Calculations with PBEsol in VASP gave the Poisson's ratio, lattice parameter c and volume per atom shown here. The table contains 9 crystals of space group C2/m that contain tellurium.

```
crystal,Poisson's ratio,c (Å),volume per atom (Å³)
Mg6Te4SeS,0.23,7.00,23.40
Sb4Te5Se,0.24,7.31,30.62
Ca2Mg4Te3S3,0.24,7.19,23.59
Sb4Te3Se3,0.24,7.18,28.91
K2LaLuTe4,0.25,7.79,35.42
Pb4TeSe2S,0.27,7.50,28.86
K2LaAlTe4,0.27,7.73,33.92
BiTeSe,0.30,5.84,31.32
KHgTe,0.35,7.55,34.76
```

KHgTe has the highest Poisson's ratio, with 0.35. Mg6Te4SeS has the lowest, with 0.23. The Poisson's ratio and the volume per atom tend to rise together. Where the Poisson's ratio is higher, the volume per atom is mostly larger too. BiTeSe and K2LaLuTe4 form an exception. The Poisson's ratio of BiTeSe is 0.30, against 0.25 for K2LaLuTe4. The volume per atom of BiTeSe is 31.32 Å³, which is smaller than the 35.42 Å³ of K2LaLuTe4. Pb4TeSe2S and Sb4Te5Se form one more exception. With 0.27, Pb4TeSe2S has a higher Poisson's ratio than Sb4Te5Se with 0.24. Even so, Pb4TeSe2S has a smaller volume per atom, at 28.86 Å³ against 30.62 Å³. For the 3 crystals that contain potassium, the Poisson's ratio averages 0.29. For all others it averages 0.25.